Each row gives ionisation energy, electron affinity and mean nearest-neighbour distance for one of 14 films with (100) faces. The values come from PBEsol calculations in SIESTA 5.4.2.

| crystal | crystal structure | film | ionisation energy (eV) | electron affinity (eV) | mean nearest-neighbour distance (Å) |
|---|---|---|---|---|---|
| SnO2(100) | Pbcn | 7.2 Å | 7.770 | 6.69 | 2.0358 |
| VBS4(100) | I-4 | 10.1 Å | 5.171 | 5.07 | 1.9611 |
| ZrHfSe4(100) | I-4m2 | 5.3 Å | 5.756 | 5.00 | 2.5290 |
| TiSiO4(100) | Cmmm | 6.3 Å | 7.855 | 4.67 | 1.7594 |
| KMg3In2Bi3(100) | – | 7 Å, In at the surface | 4.349 | 4.33 | 3.0397 |
| KMg3Tl2Bi3(100) | – | 7 Å, Tl at the surface | 4.245 | 4.15 | 3.0541 |
| SiO2(100) | rutile | 8.5 Å | 8.628 | 4.14 | 1.7433 |
| Cd2TeSe(100) | P4/nmm | 4.2 Å | 4.703 | 4.02 | 2.6991 |
| ZrO2(100) | P4_2/mnm | 4.9 Å | 7.476 | 3.19 | 1.9706 |
| Ba2ZrS4(100) | I4/mmm | 4.9 Å | 4.643 | 2.96 | 2.6335 |
| KIO3(100) | P2_1/m | 8.3 Å | 6.107 | 2.91 | 2.0418 |
| ZrHfO4(100) | I-4m2 | 6.0 Å | 6.354 | 2.83 | 1.9831 |
| YClO(100) | P4/nmm | 7.8 Å | 5.949 | 1.13 | 2.3845 |
| K2Na3Cl5(100) | I4/mmm | 4.2 Å | 5.997 | 0.95 | 2.7510 |

The largest mean nearest-neighbour distance is found for KMg3Tl2Bi3(100), with 3.0541 Å. The smallest is found for SiO2(100), with 1.7433 Å. Crystals with a larger mean nearest-neighbour distance mostly have a lower ionisation energy.

The tendency does not hold for KIO3(100) and VBS4(100). Here KIO3(100) has the larger mean nearest-neighbour distance, 2.0418 Å against 1.9611 Å, but a higher ionisation energy, 6.107 eV against 5.171 eV. VBS4(100) and ZrO2(100) have nearly the same mean nearest-neighbour distance, 1.9611 Å and 1.9706 Å. Their ionisation energies differ clearly: 5.171 eV against 7.476 eV.